### Table of calculated lattice parameter c and Fermi velocity for crystals with the hcp structure

The table lists the calculated lattice parameter c and Fermi velocity of 8 crystals with the hcp structure. All values were obtained with PBEsol in GPAW.

| crystal | c (Å) | mean Fermi velocity (×10⁵ m/s) |
|---|---|---|
| K | 7.5321 | 7.91 |
| Mo | 4.8218 | 5.18 |
| Cr | 4.3870 | 3.20 |
| V | 4.6317 | 3.22 |
| Cs | 8.7836 | 5.11 |
| Fe | 3.8614 | 3.71 |
| Pt | 4.6951 | 3.73 |
| Mn | 3.9727 | 3.24 |

With 7.91 ×10⁵ m/s, K has the highest Fermi velocity of all crystals in the table, whereas the Fermi velocity of Cr is lowest, at 3.20 ×10⁵ m/s. Where the Fermi velocity is higher, the lattice parameter c is mostly larger too. An exception to this trend is Fe: its Fermi velocity is higher than that of Cr (3.71 ×10⁵ m/s vs 3.20 ×10⁵ m/s), yet its lattice parameter c is smaller (3.8614 Å vs 4.3870 Å). The Fermi velocity of Mo is 5.18 ×10⁵ m/s, close to the 5.11 ×10⁵ m/s of Cs, whereas the lattice parameter c is 4.8218 Å for Mo and 8.7836 Å for Cs.